Calculated volume per atom and band gap for crystals that contain oxygen

Listed below are 14 crystals that contain oxygen together with their volume per atom and band gap. All values were obtained from r2SCAN calculations performed in VASP 6.6.1.

| crystal | volume per atom (Å³) | band gap (eV) |
|---|---|---|
| Sn2O (CdI2 type) | 19.5 | 0.0 |
| BaCaO2 (P-6m2) | 17.1 | 3.1 |
| AlAsO4 (I-4) | 16.4 | 5.3 |
| BaPbO3 (R3m) | 15.9 | 0.0 |
| Si2SnO6 (C2) | 14.0 | 4.1 |
| Cr3MoO12 (P4mm) | 13.8 | 0.0 |
| SbO2 (rutile) | 13.5 | 0.0 |
| LuTaO4 (Imm2) | 12.9 | 2.7 |
| Hf2N2O (Cc) | 12.4 | 2.8 |
| AgGeBO4 (I-4) | 12.0 | 2.2 |
| TaAlO4 (C2/m) | 11.8 | 4.6 |
| MgZnSiGeO6 (Cc) | 11.0 | 3.8 |
| SrAl2PbO6 (R32) | 10.7 | 0.2 |
| VCrO4 (Cmmm) | 9.7 | 0.0 |

The volume per atom ranges from 9.7 Å³ for VCrO4 to 19.5 Å³ for Sn2O. Within the present data, the band gap gives little indication of the volume per atom.